This table lists the density of states at the Fermi level and Fermi velocity of 7 crystals that contain silicon, calculated with WC in FLEUR MaX-R8.1. The crystal structures were relaxed beforehand with PBEsol. Unlike the other columns, the mean atomic mass is obtained from the formula alone.

| crystal | DOS at the Fermi level (states/eV per atom) | mean Fermi velocity (×10⁵ m/s) | mean atomic mass (u) |
|---|---|---|---|
| TiSi2 (fluorite) | 1.266 | 3.1 | 34.7 |
| MoSiC2 (P-4m2) | 0.678 | 4.0 | 37.0 |
| NiSi2 (fluorite) | 0.294 | 6.7 | 38.3 |
| CoSi2 (fluorite) | 0.338 | 7.6 | 38.4 |
| RuSi2 (fluorite) | 0.857 | 5.1 | 52.4 |
| WSiC2 (P-4m2) | 0.703 | 4.0 | 59.0 |
| ZrTaSi2 (R-3m) | 0.623 | 5.1 | 82.1 |

Of the crystals listed, TiSi2 has the highest density of states at the Fermi level (1.266 states/eV per atom) and NiSi2 the lowest (0.294 states/eV per atom). A higher Fermi velocity goes, for most of the crystals, with a lower density of states at the Fermi level. The tendency does not hold for RuSi2 and MoSiC2. Although the Fermi velocity of RuSi2 is higher (5.1 ×10⁵ m/s compared with 4.0 ×10⁵ m/s), its density of states at the Fermi level, 0.857 states/eV per atom, is higher than that of MoSiC2, 0.678 states/eV per atom.